Results for crystals that contain chlorine: minimum direct gaps

The table lists minimum direct gaps for 14 crystals that contain chlorine, calculated with LDA in GPAW 26.7.0. All crystal structures had been relaxed with PBEsol before these calculations. The mean atomic mass is taken from the formula rather than computed. Calculations of this kind do not show whether all of these crystals can be made, and some exist only on paper.

| crystal | structure | minimum direct gap (eV) | mean atomic mass (u) |
|---|---|---|---|
| KCl | rock salt | 4.681 | 37.27 |
| RbCl | rock salt | 4.602 | 60.46 |
| Na6CdCl8 | Fm-3m | 3.929 | 35.60 |
| RbLiBrCl | R3m | 3.883 | 51.94 |
| BaPbC2S2N2Cl2 | Pm | 2.809 | 53.16 |
| Mg2BrCl3 | P-6m2 | 2.409 | 39.14 |
| Cs4HfGeCl12 | R-3m | 2.399 | 67.12 |
| TlCl | rock salt | 2.041 | 119.91 |
| Cs2GeCl6 | Fm-3m | 1.973 | 61.24 |
| Cs2Pb2Br3Cl3 | Pmm2 | 1.583 | 102.63 |
| Ca3PCl3 | Pm-3m | 1.573 | 36.79 |
| Au5PS4Cl2 | Cm | 1.339 | 101.25 |
| Cu5PS4Cl2 | Amm2 | 1.243 | 45.65 |
| FePCl | Pmn2_1 | 0.570 | 40.76 |

The minimum direct gap and the mean atomic mass show no clear relation in this table. Of all entries, KCl has the largest minimum direct gap, at 4.681 eV, and FePCl the smallest, at 0.570 eV.